# Calculated band gaps of crystals of space group Imm2

The following table reports calculated band gaps for 11 crystals of space group Imm2, obtained with GLLB-SC in GPAW. Structural relaxation had been carried out separately with PBEsol before the properties were computed. The mean atomic mass listed in the table is not a calculated quantity but follows directly from the chemical formula.

```
crystal	mean atomic mass (u)	band gap (eV)
Ga2InP3	58	2.288
Si9Sn	37	0.468
Al2GaAs3	58	2.428
Al2GaP3	36	2.726
Cd5SeS4	77	2.020
Al2GaSb3	81	1.329
TiGeO4	31	6.048
ZnCd2Te3	112	1.556
MgZn2Te2Se	82	2.241
NaNO2	17	4.551
Al2InAs3	66	2.099
```

Of all entries, the band gap is largest for TiGeO4, at 6.048 eV, and smallest for Si9Sn, at 0.468 eV. For the majority of entries, a crystal whose mean atomic mass is higher than that of another has a smaller band gap.

This trend is not without exceptions. MgZn2Te2Se has a higher mean atomic mass than Si9Sn (82 u against 37 u), yet its band gap is larger (2.241 eV against 0.468 eV). Along the series Al2GaP3 2.726 eV, Al2GaAs3 2.428 eV, Al2GaSb3 1.329 eV, in which a single element is replaced by the next member down its group, the band gap decreases at every step.